### Density and formation energy of crystals of three elements

Below are 13 crystals of three elements with their density and formation energy. We computed them with LDA, using SIESTA.

```
crystal   structure  density (g/cm³)  formation energy (eV/atom)
Ni2CuAg       F-43m            10.20                      0.2609
TaNbP2         Pmm2             9.12                     -1.0696
TaV3C4        P-6m2             7.27                     -0.3811
Sn4Te7Se       P3m1             6.74                     -0.0750
Ga2PbO4        Ama2             6.71                     -1.8994
ZrTiN2       P4/mmm             6.57                     -2.3280
SnPbAs2         R3m             6.06                      0.1157
In2SbP          R3m             5.39                     -0.0947
CoNiSi4        C2/m             5.12                     -0.5761
Ti3NbSi4         Pm             5.04                     -0.8318
B3As2N         P3m1             4.94                     -0.0357
Si10GeSn         Cm             3.09                      0.0402
SiN2O7       P6_3/m             2.95                     -0.7963
```

Sorted by density, the crystals show no clear pattern in formation energy. The mean density is 4.05 g/cm³ for the 4 crystals that contain silicon and 7.00 g/cm³ for the rest. Sn4Te7Se and Ga2PbO4 match closely in density, at 6.74 g/cm³ and 6.71 g/cm³. In formation energy they differ clearly, at -0.0750 eV/atom and -1.8994 eV/atom.